We calculated the minimum optical phonon frequency, lattice parameter a and formation energy of 8 crystals of the CdI2 type with PBE, using Quantum ESPRESSO, and collected the results in the table below. The mean atomic mass in the table comes straight from the formula, not from the calculations.

| crystal | min. optical phonon at Γ (cm⁻¹) | mean atomic mass (u) | a (Å) | formation energy (eV/atom) |
|---|---|---|---|---|
| SrGe2 | 111 | 78 | 4.17 | -0.4980 |
| BaSi2 | 135 | 64 | 4.07 | -0.3586 |
| NaGe2 | 105 | 56 | 4.06 | -0.0319 |
| CaGe2 | 143 | 62 | 4.06 | -0.4672 |
| SrSi2 | 147 | 48 | 3.98 | -0.3650 |
| Ag2F | 78 | 78 | 3.05 | -0.7168 |
| Li2F | 190 | 11 | 2.89 | -1.8698 |
| Co2Rh | 106 | 74 | 2.61 | 0.0664 |

Of all the crystals listed, Li2F has the highest minimum optical phonon frequency at 190 cm⁻¹, while Ag2F has the lowest at 78 cm⁻¹. On the whole, the mean atomic mass goes down as the minimum optical phonon frequency goes up: where the minimum optical phonon frequency is higher, the mean atomic mass is mostly lower. For SrGe2 against NaGe2 it works the other way: the higher minimum optical phonon frequency belongs to SrGe2 (111 cm⁻¹ against 105 cm⁻¹), but the mean atomic mass of SrGe2 is higher (78 u against 56 u).